Below are 7 crystals that contain indium with their formation energy and density. The values come from r2SCAN calculations in VASP 6.6.1.

| crystal | structure | formation energy (eV/atom) | density (g/cm³) |
|---|---|---|---|
| Al3In2P5 | R3m | -0.568 | 3.44 |
| AlIn3P4 | P-4m2 | -0.452 | 4.23 |
| Ga3In2SbAs4 | I-4m2 | -0.344 | 5.46 |
| AlIn2SbAs2 | P3m1 | -0.326 | 5.10 |
| AlIn2AsN4 | Pm | -0.186 | 5.70 |
| TiIn | R-3m | -0.067 | 6.83 |
| InAg | CsCl type | 0.052 | 8.94 |

The extremes of density are InAg with 8.94 g/cm³ and Al3In2P5 with 3.44 g/cm³. Where the formation energy is higher, the density is mostly higher too. Compare AlIn2SbAs2 with Ga3In2SbAs4: the formation energy is -0.326 eV/atom and -0.344 eV/atom respectively, so AlIn2SbAs2 has the higher formation energy, yet its density is lower (5.10 g/cm³ against 5.46 g/cm³). The 4 crystals that contain aluminium have a mean density of 4.62 g/cm³. The others average 7.08 g/cm³.